## A computational survey of Young's modulus and lattice parameter a in crystals of space group Pm-3m that contain boron

We report the Young's modulus and lattice parameter a of 6 crystals of space group Pm-3m that contain boron, calculated at the PBE level with GPAW 26.7.0.

| crystal | Young's modulus (GPa) | a (Å) |
|---|---|---|
| Sc3InB | 135.79 | 4.68 |
| CaB6 | 214.02 | 4.15 |
| Sc3SnB | 163.83 | 4.65 |
| CeB6 | 289.98 | 4.12 |
| SrB6 | 265.71 | 4.20 |
| LaB6 | 316.83 | 4.15 |

The largest lattice parameter a in the table belongs to Sc3InB (4.68 Å), and the smallest to CeB6 (4.12 Å). In broad terms, the lattice parameter a tends to be smaller where the Young's modulus is higher. SrB6 and CaB6 run counter to this tendency. The Young's modulus of SrB6 (265.71 GPa) exceeds that of CaB6 (214.02 GPa), whereas the lattice parameter a of SrB6 (4.20 Å) is larger than that of CaB6 (4.15 Å).